For 6 gallium vacancies in crystals that contain oxygen we compute the maximum atomic spin moment and gap between filled and empty levels with PBE, using GPAW, and collect the results in the table below. A relaxation with PBEsol precedes these calculations and fixes the crystal structures.

```
crystal    crystal structure                                      defect  max. spin moment of an atom (μB)  gap between filled and empty levels (eV)
Ga2O3                   C2/m  Ga vacancy (4-fold site), cell of 29 atoms                              0.43                                      0.04
ScGa3O6                   Cm  Ga vacancy (site 2 of 3), cell of 29 atoms                              0.38                                      0.02
AlGa2InO6                 Cm  Ga vacancy (site 1 of 2), cell of 29 atoms                              0.35                                      0.10
Al3GaO6                   R3                Ga vacancy, cell of 39 atoms                              0.28                                      0.00
AlGaO3                   R-3                Ga vacancy, cell of 39 atoms                              0.28                                      0.00
InGaZnO4                 R3m                Ga vacancy, cell of 27 atoms                              0.26                                      0.00
```

A larger gap between filled and empty levels tends to go with a larger maximum atomic spin moment in this table. One exception concerns the Ga vacancy in AlGa2InO6 and the Ga vacancy in Ga2O3: the Ga vacancy in AlGa2InO6 has the larger gap between filled and empty levels, 0.10 eV compared with 0.04 eV, but its maximum atomic spin moment, 0.35 μB, is smaller than the 0.43 μB of the Ga vacancy in Ga2O3.